Each row of the table is one of 10 crystals of space group I4/mmm. The columns give the maximum zone-centre phonon frequency without LO shift, volume per atom, density and minimum optical phonon frequency. These are results of MACE-MPA-0 calculations in MACE.

| crystal | max. phonon at Γ, no LO shift (cm⁻¹) | volume per atom (Å³) | density (g/cm³) | min. optical phonon at Γ (cm⁻¹) |
|---|---|---|---|---|
| SnPb4Se2S3 | 245 | 28.09 | 7.10 | -101.5 |
| InAuSn | 138 | 24.16 | 9.86 | 21.4 |
| Zr2Au | 208 | 21.10 | 9.95 | 90.2 |
| TaNb6 | 208 | 18.28 | 9.58 | 24.3 |
| CoPb2N2 | 565 | 16.70 | 9.97 | -99.3 |
| NbMo4 | 207 | 16.52 | 9.58 | 54.6 |
| ZnCd2N2 | 629 | 14.95 | 7.07 | 48.3 |
| TaNi2Si2 | 532 | 12.74 | 9.24 | 72.5 |
| La2Ag2Si3O10 | 903 | 11.42 | 6.31 | 35.7 |
| Zr2CrN3 | 569 | 11.36 | 6.74 | 131.1 |

The volume per atom ranges from 11.36 Å³ for Zr2CrN3 to 28.09 Å³ for SnPb4Se2S3. As a rule, a larger volume per atom goes with a lower maximum zone-centre phonon frequency without LO shift in this table. The tendency does not hold for SnPb4Se2S3 and NbMo4. The volume per atom of SnPb4Se2S3 is 28.09 Å³, that of NbMo4 is 16.52 Å³. The maximum zone-centre phonon frequency without LO shift of SnPb4Se2S3 is 245 cm⁻¹, that of NbMo4 is 207 cm⁻¹, so it is higher for SnPb4Se2S3.

Check the phonon table for negative frequencies. Each one stands for an imaginary frequency. Their presence means that this form of the structure is not stable.